**Crystals that contain gallium: calculated mean nearest-neighbour distance, band gap, formation energy and effective hole mass**

Below are the calculated mean nearest-neighbour distance, band gap, formation energy and effective hole mass of 11 crystals that contain gallium. All values come from r2SCAN calculations in the unnamed code.

```
crystal      structure  mean nearest-neighbour distance (Å)  band gap (eV)  formation energy (eV/atom)  hole mass (mₑ)
Ga3SbAsP            Cm                                 2.43           0.58                       −0.36            0.15
Ga2Cu2Se3S          C2                                 2.34           0.73                       −0.61            0.28
Ga6As5P           P3m1                                 2.43           1.05                       −0.45            0.17
ZnGa2SnN4        I-42m                                 1.98           1.08                       −0.35            0.28
Sc4AlGaN6           C2                                 2.15           1.14                       −1.66            0.48
AlGaIn2SeS5         P1                                 2.45           1.19                       −0.81            0.69
Y5GaN6           P-6m2                                 2.25           1.38                       −1.52            0.35
GaInP2            Amm2                                 2.42           1.45                       −0.43            0.21
AlGaHgSe2         C2/m                                 2.70           1.83                       −0.60            0.52
Al4GaP5            I-4                                 2.37           1.92                       −0.70            0.34
Al3Ga2BN6         P3m1                                 1.82           3.48                       −1.06            0.78
```

Among these crystals, the effective hole mass is largest for Al3Ga2BN6, at 0.78 mₑ, and smallest for Ga3SbAsP, at 0.15 mₑ. In general, the formation energy is lower where the effective hole mass is larger.

ZnGa2SnN4 and Ga6As5P run against this tendency. The effective hole mass is 0.28 mₑ for ZnGa2SnN4 and 0.17 mₑ for Ga6As5P, but the formation energy of ZnGa2SnN4, −0.35 eV/atom, is higher than that of Ga6As5P, −0.45 eV/atom. AlGaIn2SeS5 is also an exception: its effective hole mass is larger than that of Sc4AlGaN6 (0.69 mₑ against 0.48 mₑ), yet its formation energy is higher (−0.81 eV/atom against −1.66 eV/atom). Of the crystals in the table, 5 contain aluminium. Their mean effective hole mass is 0.56 mₑ, while the others average 0.24 mₑ.